This table covers 13 crystals of space group P6_3/mmc that contain germanium. Its columns give the density of states near the Fermi level and mean nearest-neighbour distance. The numbers come from r2SCAN calculations run in the unnamed code.

| crystal | DOS within 0.2 eV of the Fermi level (states/eV per atom) | mean nearest-neighbour distance (Å) |
|---|---|---|
| Ti2GeC | 0.395 | 2.275 |
| Nb2GeC | 0.335 | 2.338 |
| Cr3Ge | 0.733 | 2.459 |
| Fe3Ge | 0.533 | 2.519 |
| TiGe | 0.271 | 2.519 |
| Ru3Ge | 1.434 | 2.634 |
| Os3Ge | 1.062 | 2.645 |
| LiAuGe | 0.275 | 2.682 |
| Mo3Ge | 0.578 | 2.710 |
| MgScGe | 0.441 | 2.774 |
| Sc2Ge | 1.257 | 2.827 |
| YMgGe | 0.461 | 2.840 |
| LaInGe | 0.311 | 2.900 |

We looked for a connection between the density of states near the Fermi level and the mean nearest-neighbour distance. In this table, none is clearly visible.